## Lattice parameter a and density of crystals of space group I4mm that contain nitrogen, calculated values

This brief covers 10 crystals of space group I4mm that contain nitrogen. Their lattice parameter a and density, as listed in the table, were calculated with PBE in SIESTA 5.4.2.

| crystal | a (Å) | density (g/cm³) |
|---|---|---|
| AlGaInN3 | 2.9886 | 6.149 |
| Ti2SnN2O | 2.9892 | 5.328 |
| ZrTiVN3 | 3.0856 | 6.164 |
| HfTi2N2O | 3.1064 | 8.284 |
| ZrTiMoN3 | 3.1251 | 7.098 |
| HfTiNbN3 | 3.1295 | 9.153 |
| ZrHfTiN3 | 3.1788 | 8.760 |
| Sc3GaInN5 | 3.2118 | 5.532 |
| ScGaInN3 | 3.2407 | 6.383 |
| Y2Sc2InN5 | 3.3538 | 5.644 |

The lattice parameter a ranges from 2.9886 Å for AlGaInN3 to 3.3538 Å for Y2Sc2InN5. For these crystals, density and lattice parameter a vary largely independently of one another. Of the crystals listed, 3 contain scandium. Their mean lattice parameter a is 3.2688 Å, while that of the others is 3.0862 Å.

PBE usually gives volumes slightly larger than measured ones, and therefore densities that are slightly too low.